### Table of calculated outward shift of the neighbours, maximum shift of a host atom and defect formation energy for calcium vacancies

For 14 calcium vacancies, the outward shift of the neighbours, maximum shift of a host atom and defect formation energy given in the table were obtained from r2SCAN calculations performed with VASP.

| crystal | crystal structure | defect | mean outward shift of neighbours (Å) | max. shift of a host atom (Å) | defect formation energy (eV) |
|---|---|---|---|---|---|
| CaH2 | Pnma | Ca vacancy, cell of 23 atoms | 0.4 | 2.78 | 4.1 |
| Ca4Sb2O | I4/mmm | Ca vacancy (10-fold site), cell of 34 atoms | 0.3 | 0.34 | 4.3 |
| CaCl2 | Pnnm | Ca vacancy, cell of 23 atoms | 0.3 | 0.79 | 10.9 |
| CaCO3 | R-3c | Ca vacancy, cell of 39 atoms | 0.1 | 0.16 | 10.9 |
| CaLi2SiO4 | I-42m | Ca vacancy, cell of 31 atoms | 0.1 | 0.14 | 10.0 |
| CaAg | Cmcm | Ca vacancy, cell of 23 atoms | 0.0 | 0.13 | 2.0 |
| SrCa | P4/mmm | Ca vacancy, cell of 31 atoms | 0.0 | 0.10 | 1.1 |
| CaBr2 | P4_2/mnm | Ca vacancy, cell of 23 atoms | 0.0 | 0.08 | 2.1 |
| CaB6 | Pm-3m | Ca vacancy, cell of 55 atoms | 0.0 | 0.01 | 2.0 |
| Ca2Ge2Sn | P4/mbm | Ca vacancy, cell of 29 atoms | 0.0 | 0.07 | 3.1 |
| CaRh2 | cubic Laves | Ca vacancy, cell of 23 atoms | 0.0 | 0.36 | 3.5 |
| CaGa2Sb2 | R-3m | Ca vacancy, cell of 34 atoms | 0.0 | 0.08 | 2.6 |
| CaAgAs | P-62m | Ca vacancy, cell of 26 atoms | 0.0 | 0.11 | 4.0 |
| CaPb3 | Cu3Au type | Ca vacancy, cell of 31 atoms | -0.1 | 0.09 | 2.0 |

A larger outward shift of the neighbours is mostly found in crystals whose maximum shift of a host atom is also larger. This trend does not hold for every pair, however. Of the Ca vacancy in CaPb3 and the Ca vacancy in CaB6, the Ca vacancy in CaPb3 has the larger maximum shift of a host atom (0.09 Å against 0.01 Å), yet its outward shift of the neighbours (-0.1 Å) is smaller than that of the Ca vacancy in CaB6 (0.0 Å). An additional exception appears for the Ca vacancy in CaRh2 and the Ca vacancy in CaLi2SiO4, where the larger maximum shift of a host atom belongs to the Ca vacancy in CaRh2 (0.36 Å, as opposed to 0.14 Å) even though the outward shift of the neighbours of the Ca vacancy in CaRh2 is smaller (0.0 Å compared with 0.1 Å). The maximum shift of a host atom ranges from 0.01 Å for the Ca vacancy in CaB6 to 2.78 Å for the Ca vacancy in CaH2.

Defect energies are for neutral defects and for atoms exchanged with the pure elements.